Here we turn to 16 point defects in crystals that contain gallium, whose distance to the site's neighbours and change in volume per atom were calculated with PET-OMAD-S. All calculations were made in UPET 0.3.1, and the table below sets out the results.

```json
[
  {"crystal": "Ga3Sb2As", "crystal structure": "P3m1", "defect": "Ge-doped, +3% biaxial strain in the (0001) plane, cell of 24 atoms", "mean distance to neighbours (Å)": 2.464, "change in volume (%)": -0.953},
  {"crystal": "Ga2AsN", "crystal structure": "P3m1", "defect": "8.33% Ge", "mean distance to neighbours (Å)": 2.359, "change in volume (%)": -0.420},
  {"crystal": "GaAlSb2", "crystal structure": "I-42d", "defect": "As-doped, cell of 32 atoms", "mean distance to neighbours (Å)": 2.511, "change in volume (%)": -1.419},
  {"crystal": "AlGaAsP", "crystal structure": "Pmm2", "defect": "25% Se", "mean distance to neighbours (Å)": 2.538, "change in volume (%)": 1.861},
  {"crystal": "Al4GaAs5", "crystal structure": "Cm", "defect": "25% Cd", "mean distance to neighbours (Å)": 2.626, "change in volume (%)": 3.616},
  {"crystal": "Ga6SbAs5", "crystal structure": "R3", "defect": "10% Si", "mean distance to neighbours (Å)": 2.384, "change in volume (%)": -0.232},
  {"crystal": "AlGaIn2O6", "crystal structure": "R3", "defect": "Si-doped, cell of 40 atoms", "mean distance to neighbours (Å)": 1.831, "change in volume (%)": -0.831},
  {"crystal": "GaIn3Sb4", "crystal structure": "P3m1", "defect": "6.25% Te", "mean distance to neighbours (Å)": 2.870, "change in volume (%)": 0.714},
  {"crystal": "Ga2InN3", "crystal structure": "Cmc2_1", "defect": "12.5% Si", "mean distance to neighbours (Å)": 1.803, "change in volume (%)": -1.674},
  {"crystal": "Ga2In3Sb5", "crystal structure": "Cm", "defect": "Si-doped, cell of 30 atoms", "mean distance to neighbours (Å)": 2.627, "change in volume (%)": -0.221},
  {"crystal": "Ga6Sb2AsP3", "crystal structure": "Pm", "defect": "S-doped, cell of 24 atoms", "mean distance to neighbours (Å)": 2.516, "change in volume (%)": 0.808},
  {"crystal": "Ga4InSb5", "crystal structure": "Cm", "defect": "8.33% Zn", "mean distance to neighbours (Å)": 2.621, "change in volume (%)": -0.397},
  {"crystal": "GaInAsN", "crystal structure": "P3m1", "defect": "25% S", "mean distance to neighbours (Å)": 2.500, "change in volume (%)": -0.490},
  {"crystal": "Ga3AlAs4", "crystal structure": "I222", "defect": "Sn-doped, +0.5% biaxial strain in the (100) plane, cell of 32 atoms", "mean distance to neighbours (Å)": 2.609, "change in volume (%)": 0.941},
  {"crystal": "Zr2Ga", "crystal structure": "I4/mcm", "defect": "12.5% Ge", "mean distance to neighbours (Å)": 2.809, "change in volume (%)": -0.202},
  {"crystal": "Ga6Sb2As3P", "crystal structure": "Cm", "defect": "8.33% S", "mean distance to neighbours (Å)": 2.689, "change in volume (%)": -0.116}
]
```

The largest change in volume per atom in the table belongs to Al4GaAs5 with 25% Cd (3.616 %), the smallest to Ga2InN3 with 12.5% Si (-1.674 %). On the whole, the distance to the site's neighbours is larger where the change in volume per atom is larger. This is a tendency, not a strict law. The tendency does not hold for AlGaAsP with 25% Se and Zr2Ga with 12.5% Ge. Here the crystal with the larger change in volume per atom, AlGaAsP with 25% Se (1.861 % against -0.202 %), has the smaller distance to the site's neighbours: 2.538 Å against 2.809 Å.